I ran 10 crystals that contain germanium through VASP at the G0W0@PBEsol level. The table gives their band gaps. The structures were relaxed first, with rVV10. These calculations used them as they were. The mean atomic mass only depends on the formula. It isn't one of the calculated values.

| crystal | structure | band gap (eV) | mean atomic mass (u) |
|---|---|---|---|
| Ge4Se3S | Pm | 1.34 | 70 |
| GeS | Cmcm | 0.94 | 52 |
| GePbSe2 | Pmc2_1 | 0.82 | 109 |
| GeSiC2 | P-6m2 | 2.15 | 31 |
| GeSe | Pnma | 1.11 | 76 |
| GeSnSe2 | Pmc2_1 | 0.94 | 87 |
| GeSe | wurtzite | 1.15 | 76 |
| GeS | Pnma | 1.68 | 52 |
| GeSnC2 | P-6m2 | 1.31 | 54 |
| GeSnSe2 | Pmn2_1 | 0.83 | 87 |

Crystals with a larger band gap mostly have a lower mean atomic mass. It's a tendency, not a rule. Compare Ge4Se3S with GeS (Cmcm). Ge4Se3S has a larger band gap (1.34 eV against 0.94 eV). Its mean atomic mass, though, is higher: 70 u against 52 u. Of all these crystals, GeSiC2 has the largest band gap and GePbSe2 the smallest. The values are 2.15 eV and 0.82 eV.